**The effective hole mass, effective electron mass, minimum direct gap and lattice parameter a of crystals of space group I-4 that contain tellurium**

Each of the 8 crystals of space group I-4 that contain tellurium below appears with its effective hole mass, effective electron mass, minimum direct gap and lattice parameter a. The values come from calculations with LDA in GPAW 26.7.0.

| crystal | hole mass (mₑ) | electron mass (mₑ) | minimum direct gap (eV) | a (Å) |
|---|---|---|---|---|
| ZnAl2Te4 | 0.273 | 0.314 | 1.666 | 5.88 |
| Al2CdTe4 | 0.267 | 0.301 | 1.726 | 6.04 |
| Al2HgTe4 | 0.230 | 0.268 | 1.231 | 6.04 |
| Ga2CdTe4 | 0.186 | 0.296 | 1.128 | 6.01 |
| ZnGa2Te4 | 0.184 | 0.331 | 1.117 | 5.85 |
| AlGaAg2Te4 | 0.150 | 0.070 | 0.661 | 6.19 |
| In2CdTe4 | 0.150 | 0.078 | 0.752 | 6.13 |
| Ga2HgTe4 | 0.144 | 0.263 | 0.775 | 6.01 |

AlGaAg2Te4 has the largest lattice parameter a in the table, 6.19 Å, and ZnGa2Te4 the smallest, 5.85 Å. As a rule, the crystals with the larger effective electron mass show the smaller lattice parameter a. Compare Al2CdTe4 with Ga2HgTe4: the effective electron mass of Al2CdTe4, 0.301 mₑ, exceeds that of Ga2HgTe4, 0.263 mₑ, yet the lattice parameter a of Al2CdTe4, 6.04 Å, is larger than the 6.01 Å of Ga2HgTe4. The lattice parameter a shows no steady trend as one element descends its group: Al2CdTe4 6.04 Å, Ga2CdTe4 6.01 Å, In2CdTe4 6.13 Å.